Here are 9 films that contain magnesium, each with its ionisation energy, electron affinity and band gap. None of these numbers is measured. They come from PBE+D3 calculations that I ran in CP2K 2026.2. Before these calculations, I had relaxed the crystal structures with PBE.

| crystal | crystal structure | film | ionisation energy (eV) | electron affinity (eV) | band gap (eV) |
|---|---|---|---|---|---|
| LiMgH3(11-20) | R3c | 5.0 Å | 5.4 | 2.23 | 3.13 |
| MgTe(110) | zinc blende | 20.7 Å | 5.1 | 2.97 | 2.09 |
| MgZnO2(100) | Pmn2_1 | 5.0 Å | 5.8 | 3.60 | 2.17 |
| Mg5CdO6(100) | C2/m | 9.2 Å | 4.6 | 3.60 | 0.95 |
| MgSnO2(100) | P4/nmm | 6.2 Å | 5.5 | 3.72 | 1.80 |
| MgCdSe2(11-20) | P3m1 | 8.6 Å | 6.1 | 3.95 | 2.10 |
| Mg3Zn2O5(100) | C2/m | 8.7 Å | 4.2 | 4.10 | 0.00 |
| MgZn3O4(11-20) | P3m1 | 6.6 Å | 6.0 | 4.23 | 1.77 |
| Mg2PBr(11-20) | R3m | 12.7 Å | 5.4 | 4.48 | 0.90 |

Mg2PBr(11-20) has the largest electron affinity here (4.48 eV), while LiMgH3(11-20) sits at the other end with 2.23 eV. The band gap and the electron affinity largely move against each other: the larger the one, the smaller the other, as a rule. MgCdSe2(11-20) and Mg5CdO6(100) break the pattern. With 2.10 eV, MgCdSe2(11-20) has the larger band gap (against 0.95 eV for Mg5CdO6(100)), while its electron affinity of 3.95 eV is larger than the 3.60 eV of Mg5CdO6(100). Nearly equal band gaps need not mean similar electron affinities. MgTe(110) has 2.09 eV and 2.97 eV, MgCdSe2(11-20) has 2.10 eV and 3.95 eV.